Maximum atomic spin moment and maximum gap near the Fermi level of point defects in crystals that contain oxygen

For 6 point defects in crystals that contain oxygen we compute the maximum atomic spin moment and maximum gap near the Fermi level with HSE06, using VASP, and collect the results in the table below. We take the crystal structures from relaxations carried out beforehand with r2SCAN.

```
crystal    crystal structure                                     defect  max. spin moment of an atom (μB)  max. gap near the Fermi level (eV)
Na14Mn2O9                P-3  O vacancy (site 2 of 3), cell of 24 atoms                               4.4                                0.90
NiWO4                   P2/c         W-on-Ni antisite, cell of 24 atoms                               2.2                                2.01
SiO2                   I-42d                                   6.25% Fe                               3.4                                2.39
BaAl2O4               P6_322                  P-doped, cell of 42 atoms                               0.3                                2.79
ZrO2                P4_2/nmc                 Na-doped, cell of 24 atoms                               0.3                                4.05
HfSiO4              I4_1/amd                                   16.7% Na                               0.4                                4.43
```

For the maximum gap near the Fermi level, HfSiO4 with 16.7% Na marks the upper end of the table at 4.43 eV, and the O vacancy in Na14Mn2O9 marks the lower end at 0.90 eV. On the whole, the maximum gap near the Fermi level falls as the maximum atomic spin moment rises, although the trend admits exceptions. HfSiO4 with 16.7% Na and P-doped BaAl2O4 depart from the trend. With a maximum atomic spin moment of 0.4 μB, HfSiO4 with 16.7% Na exceeds P-doped BaAl2O4 (0.3 μB), yet the maximum gap near the Fermi level of HfSiO4 with 16.7% Na, 4.43 eV, is larger than that of P-doped BaAl2O4, 2.79 eV.